Below you find the substitution energy, change in volume per atom and distance to the site's neighbours of 9 point defects in crystals that contain oxygen. None of these values were measured. They were calculated with SevenNet-0 in SevenNet.

| crystal | crystal structure | defect | substitution energy (eV) | change in volume (%) | mean distance to neighbours (Å) |
|---|---|---|---|---|---|
| AlCuSi2O6 | C2/c | Ge-doped, cell of 40 atoms | 4.74 | 0.1 | 1.79 |
| LaCuSO | P4/nmm | As-doped, cell of 32 atoms | 1.29 | 1.1 | 2.41 |
| CaTiSiO5 | C2/c | Sc-doped, cell of 32 atoms | 0.20 | -1.5 | 2.31 |
| ZnHgC2O6 | R-3 | Li-doped, cell of 40 atoms | -2.70 | -2.1 | 2.31 |
| In2SiGeO7 | Cm | N-doped, cell of 33 atoms | 5.00 | 0.5 | 1.73 |
| LaLuTa2O8 | C2 | Hf-doped, cell of 24 atoms | 0.37 | 1.2 | 2.02 |
| BaSnO3 | cubic perovskite | Y-doped, cell of 35 atoms | -0.49 | 0.4 | 2.83 |
| La2O3 | C2/m | N-doped, −4.5% biaxial strain in the (11-20) plane, cell of 25 atoms | 5.03 | 0.7 | 2.88 |
| ZrTiO4 | C2/m | Sb-doped, cell of 36 atoms | 5.33 | 1.8 | 2.03 |

There is a tendency in the table. Crystals with a larger change in volume per atom generally show a higher substitution energy. It holds for most crystals, but not necessarily for all. Not every crystal follows this trend. Compare Hf-doped LaLuTa2O8 with N-doped In2SiGeO7. Hf-doped LaLuTa2O8 has the larger change in volume per atom of the two, 1.2 % against 0.5 %. Yet its substitution energy is lower, 0.37 eV against 5.00 eV. Let us compare averages. The 3 crystals that contain lanthanum have a mean change in volume per atom of 1.0 %. The rest have a mean change in volume per atom of -0.1 %.